Table of change in volume per atom and distance to the site's neighbours for point defects in crystals that contain silicon

For 16 point defects in crystals that contain silicon, the table gives the change in volume per atom and distance to the site's neighbours as we calculate them with SevenNet-0, using SevenNet.

```
crystal     crystal structure                                                              defect  change in volume (%)  mean distance to neighbours (Å)
Si3GeO8                    C2                                          Al-doped, cell of 24 atoms                   7.7                             1.74
Si2GeN4                P2_1/m                                          Bi-doped, cell of 28 atoms                   6.1                             2.08
SiC                     I-4m2    P-doped, +1% biaxial strain in the (001) plane, cell of 32 atoms                   2.5                             2.21
TiSi2Ge3N8                 Pm                                           S-doped, cell of 42 atoms                   2.4                             2.21
CoNiPdSi6                P3m1                                          Pt-doped, cell of 36 atoms                   1.9                             2.49
Ti6SiGe2                P-62m                                          Sb-doped, cell of 54 atoms                   1.3                             2.75
Si5Ge4C                   R3m                                          Al-doped, cell of 30 atoms                   0.7                             2.45
Si2C3                   I-4m2                                           B-doped, cell of 50 atoms                   0.7                             1.99
Si2Ge                      Cm                                          As-doped, cell of 24 atoms                   0.5                             2.46
Ta6AlSiC4               P-6m2                                           O-doped, cell of 48 atoms                   0.0                             2.33
SiGe3                    P3m1                                                             12.5% P                   0.0                             2.44
Si2Sn                    F222  P-doped, +1.6% biaxial strain in the (110) plane, cell of 30 atoms                  −0.1                             2.37
ScNi2Si2               I4/mmm                                                              10% Co                  −0.2                             2.26
Pt2Si                   P-62m                                                            16.7% Ni                  −1.2                             2.78
Si4GeC3                 P-43m                                                             12.5% N                  −2.3                             1.93
SiGe                     C2/m                    12.5% N, −1% biaxial strain in the (11-20) plane                  −5.1                             2.05
```

Pt2Si with 16.7% Ni has the largest distance to the site's neighbours in the table, 2.78 Å, and Al-doped Si3GeO8 has the smallest distance to the site's neighbours, 1.74 Å. The distance to the site's neighbours does not follow the change in volume per atom in any clear way in this set.